Calculated mean nearest-neighbour distance and density of crystals that contain sulfur

For 15 crystals that contain sulfur, the mean nearest-neighbour distance and density were calculated with SevenNet-l3i5, using SevenNet 0.13.0, and are collected in the following table. Unlike the other columns, the mean atomic mass follows from the formula and not from the calculations.

| crystal | mean nearest-neighbour distance (Å) | mean atomic mass (u) | density (g/cm³) |
|---|---|---|---|
| Na2SO4 (Fddd) | 1.7445 | 20.29 | 2.6 |
| LiBS2 (R3m) | 1.9890 | 20.47 | 2.3 |
| NaLiS (half-Heusler) | 2.6848 | 20.66 | 1.7 |
| FeCu3S4 (P-43m) | 2.1917 | 46.84 | 4.1 |
| Ge4SeS3 (C2/m) | 2.7329 | 58.21 | 4.6 |
| ZrHfSn2S8 (C2/m) | 2.5752 | 63.63 | 4.4 |
| ZrHfS4 (P2_1/m) | 2.5743 | 66.33 | 5.4 |
| InAgSO (P2/m) | 2.3169 | 67.69 | 6.1 |
| SnPbSO2 (P4/mmm) | 2.3348 | 77.99 | 7.4 |
| Sn3PbS4 (Pm-3m) | 2.9412 | 86.45 | 5.6 |
| RuTeS (Cm) | 2.4565 | 86.91 | 7.0 |
| Ge3SnTe2SeS (Pm) | 2.7016 | 87.85 | 5.4 |
| ZnAu2GeSe2S2 (Fmm2) | 2.4076 | 94.25 | 6.6 |
| Pb3TeSeS (P3m1) | 3.0974 | 143.37 | 7.7 |
| Pb4Te3S (Pm-3m) | 3.2290 | 155.46 | 7.7 |

For the 4 crystals that contain lead, the mean density is 7.1 g/cm³. For the remaining ones, it is 4.6 g/cm³. The mean atomic mass and the density broadly rise together: the crystals with a higher mean atomic mass mostly have a higher density.

An exception is seen with Ge3SnTe2SeS and SnPbSO2: Ge3SnTe2SeS has the higher mean atomic mass (87.85 u against 77.99 u), yet its density (5.4 g/cm³) is lower than that of SnPbSO2 (7.4 g/cm³). The lower density of Ge3SnTe2SeS compared with SnPbSO2 is explained by the volume per atom, which is 26.996 Å³ for Ge3SnTe2SeS and 17.405 Å³ for SnPbSO2. Since density is mean atomic mass over volume per atom, this more than makes up for the heavier atoms of Ge3SnTe2SeS. Another case of this kind is given by NaLiS and Na2SO4. The mean atomic mass of NaLiS is higher, at 20.66 u against 20.29 u, but the density of NaLiS is lower, with 1.7 g/cm³ compared with 2.6 g/cm³ for Na2SO4. Although the atoms of NaLiS are heavier, it is the less dense of the two because they take up more room, with a volume per atom of 19.864 Å³ against 13.149 Å³ for Na2SO4. Density is the mean atomic mass divided by the volume per atom, so the larger volume outweighs the extra mass.